**Calculated change in volume per atom and distance to the site's neighbours of point defects in crystals that contain gallium**

This entry collects change in volume per atom and distance to the site's neighbours for 14 point defects in crystals that contain gallium. The values come from MACE-MPA-0 calculations carried out in MACE 0.3.16.

| crystal | crystal structure | defect | change in volume (%) | mean distance to neighbours (Å) |
|---|---|---|---|---|
| AlGa2N3 | R3 | Ge-doped, cell of 24 atoms | 0.7 | 1.9075 |
| GaF3 | R-3c | Fe-doped, cell of 32 atoms | 3.4 | 1.9551 |
| AlGa5PN5 | P3m1 | 20% O | 4.2 | 2.0908 |
| GaN | zinc blende | Bi-doped, cell of 54 atoms | 2.4 | 2.2236 |
| GaAl3N4 | P-43m | S-doped, cell of 32 atoms | 4.7 | 2.2548 |
| Al2GaIn2P5 | R3m | Zn-doped, cell of 40 atoms | -1.4 | 2.3872 |
| AlGa2As3 | Cm | Zn-doped, cell of 24 atoms | 0.7 | 2.4700 |
| Ga2In2SbAs3 | R3m | Fe-doped, cell of 32 atoms | -0.9 | 2.4704 |
| GaNi6Si | P4/mmm | Co-doped, cell of 32 atoms | 0.0 | 2.5325 |
| LiGaS2 | I-42d | Cl-doped, cell of 32 atoms | -0.2 | 2.5495 |
| AlGa2P3 | Imm2 | Se-doped, cell of 30 atoms | 0.7 | 2.5556 |
| Ga4PN3 | P-43m | Sb-doped, cell of 32 atoms | 5.6 | 2.5614 |
| Al2Ga2In3As7 | R3m | 4.76% Te | 1.0 | 2.7942 |
| Hf5Ga3 | P6_3/mcm | 8.33% Ge | -0.2 | 2.9474 |

Within this set, the change in volume per atom and the distance to the site's neighbours vary largely independently of each other. Of the crystals listed, Hf5Ga3 with 8.33% Ge has the largest distance to the site's neighbours (2.9474 Å) and Ge-doped AlGa2N3 the smallest (1.9075 Å).